Comparing electron affinity and ionisation energy among single layers

Here we look at 7 single layers. Their electron affinity and ionisation energy, as listed below, are results of calculations with r2SCAN+D3(BJ), performed in VASP. Before these calculations were made, the structures were relaxed with PBE.

| crystal | electron affinity (eV) | ionisation energy (eV) |
|---|---|---|
| BiSbTe3 | 4.38 | 5.379 |
| InTe | 3.88 | 5.666 |
| BiSbSe3 | 4.98 | 5.848 |
| In2TeS | 4.26 | 5.981 |
| BiSbS3 | 5.13 | 6.180 |
| Al2SeS | 3.90 | 6.252 |
| InS | 4.49 | 6.633 |

The ionisation energy ranges from 5.379 eV for BiSbTe3 to 6.633 eV for InS. We find no clear connection between electron affinity and ionisation energy among these crystals. The 4 crystals that contain sulfur have a mean ionisation energy of 6.261 eV, while the others have a mean of 5.631 eV.